Volume per atom and density for a set of crystals of space group Pmn2_1 that contain sulfur

For 12 crystals of space group Pmn2_1 that contain sulfur, the volume per atom and density were calculated with SevenNet-0 using SevenNet. The results are collected in the following table. Unlike the other columns, the mean atomic mass is not obtained from the calculations but from the composition.

| crystal | volume per atom (Å³) | mean atomic mass (u) | density (g/cm³) |
|---|---|---|---|
| CuAgAs2S2 | 21.873 | 64.23 | 4.88 |
| In2TeS | 28.682 | 97.32 | 5.63 |
| Sn2SeS | 27.032 | 87.11 | 5.35 |
| Li2CdSnS4 | 23.462 | 46.66 | 3.30 |
| Cd2SeS | 28.032 | 83.96 | 4.97 |
| CdSO4 | 13.065 | 34.74 | 4.42 |
| CaSO4 | 13.685 | 22.69 | 2.75 |
| HgSO4 | 13.702 | 49.44 | 5.99 |
| MgZn3S4 | 20.935 | 43.59 | 3.46 |
| NaBiSeS | 25.321 | 85.75 | 5.62 |
| TaNb2SbC2S2 | 14.996 | 72.08 | 7.98 |
| ZnCd2TeSeS | 28.431 | 88.14 | 5.15 |

Of the crystals in the table, TaNb2SbC2S2 has the highest density (7.98 g/cm³) and CaSO4 the lowest (2.75 g/cm³). There is a general tendency for the density to be higher in crystals whose mean atomic mass is higher. Comparing ZnCd2TeSeS with HgSO4 gives a counterexample. The mean atomic mass is higher for ZnCd2TeSeS (88.14 u against 49.44 u), while the density is lower (5.15 g/cm³ against 5.99 g/cm³). The lower density of ZnCd2TeSeS despite its heavier atoms is explained by its volume per atom, which is 28.431 Å³, compared with 13.702 Å³ for HgSO4.